### Longitudinal speed of sound, density and transverse speed of sound of crystals of space group R-3m

Below are 8 crystals of space group R-3m with their longitudinal speed of sound, density and transverse speed of sound, calculated with MACE-MPA-0 using MACE. The mean atomic mass comes straight from the formula, not from the calculations.

| crystal | longitudinal speed of sound (km/s) | density (g/cm³) | mean atomic mass (u) | transverse speed of sound (km/s) |
|---|---|---|---|---|
| CaNiO2 | 7.50 | 4.7 | 33 | 4.344 |
| AlIn3Cd2O8 | 5.59 | 6.4 | 52 | 2.785 |
| SrGe2PbO6 | 6.23 | 7.6 | 54 | 3.607 |
| MgCd | 3.15 | 5.0 | 68 | 1.467 |
| RbBiO2 | 3.97 | 7.0 | 82 | 2.215 |
| Hf5B4C | 5.34 | 11.3 | 95 | 2.955 |
| HfTaSi2 | 4.68 | 9.7 | 104 | 2.634 |
| Cs4TeS | 2.50 | 3.7 | 115 | 1.264 |

Crystals with a higher longitudinal speed of sound tend to have a higher transverse speed of sound as well. Compare AlIn3Cd2O8 and Hf5B4C. The longitudinal speed of sound is 5.59 km/s for AlIn3Cd2O8 and 5.34 km/s for Hf5B4C, so AlIn3Cd2O8 has the higher longitudinal speed of sound. Still, its transverse speed of sound of 2.785 km/s is lower than the 2.955 km/s of Hf5B4C. The transverse speed of sound is highest for CaNiO2 (4.344 km/s) and lowest for Cs4TeS (1.264 km/s). Crystals that contain oxygen (4 of them) average 3.238 km/s in transverse speed of sound, against 2.080 km/s for the remainder.